### Results for crystals of space group Amm2: density, volume per atom, minimum direct gap and effective hole mass

This entry records the density, volume per atom, minimum direct gap and effective hole mass of 8 crystals of space group Amm2. The values came from WC calculations run in SIESTA 5.4.2.

```json
[
  {"crystal": "MgCd3Te4", "density (g/cm³)": 5.28, "volume per atom (Å³)": 34.287, "minimum direct gap (eV)": 1.047, "hole mass (mₑ)": 0.20},
  {"crystal": "MgCd3Se4", "density (g/cm³)": 5.03, "volume per atom (Å³)": 27.974, "minimum direct gap (eV)": 0.977, "hole mass (mₑ)": 0.27},
  {"crystal": "MgCd3S4", "density (g/cm³)": 4.16, "volume per atom (Å³)": 24.459, "minimum direct gap (eV)": 1.550, "hole mass (mₑ)": 0.43},
  {"crystal": "HfTiPb2O6", "density (g/cm³)": 9.16, "volume per atom (Å³)": 13.351, "minimum direct gap (eV)": 2.583, "hole mass (mₑ)": 0.48},
  {"crystal": "MgZn3O4", "density (g/cm³)": 4.78, "volume per atom (Å³)": 12.350, "minimum direct gap (eV)": 1.380, "hole mass (mₑ)": 0.69},
  {"crystal": "Na5LiS6", "density (g/cm³)": 2.02, "volume per atom (Å³)": 21.493, "minimum direct gap (eV)": 1.527, "hole mass (mₑ)": 0.94},
  {"crystal": "KLaTi2O6", "density (g/cm³)": 5.18, "volume per atom (Å³)": 11.844, "minimum direct gap (eV)": 2.042, "hole mass (mₑ)": 1.36},
  {"crystal": "BaZr2SnO6", "density (g/cm³)": 6.08, "volume per atom (Å³)": 14.599, "minimum direct gap (eV)": 3.362, "hole mass (mₑ)": 2.86}
]
```

At the top of the range for minimum direct gap stood BaZr2SnO6 with 3.362 eV, and at the bottom stood MgCd3Se4 with 0.977 eV. A larger minimum direct gap tended to go with a larger effective hole mass in this table. One case ran the other way: MgCd3S4, with the larger minimum direct gap (1.550 eV against 1.380 eV for MgZn3O4), had an effective hole mass of 0.43 mₑ, smaller than the 0.69 mₑ of MgZn3O4. Averaged over the 4 crystals that contain magnesium, the minimum direct gap was 1.238 eV, against 2.378 eV for the rest. The series MgCd3S4 1.550 eV, MgCd3Se4 0.977 eV, MgCd3Te4 1.047 eV showed no steady rise or fall of the minimum direct gap down the group. Calculations like these do not tell whether a crystal can be made. Some of the crystals listed exist only on paper.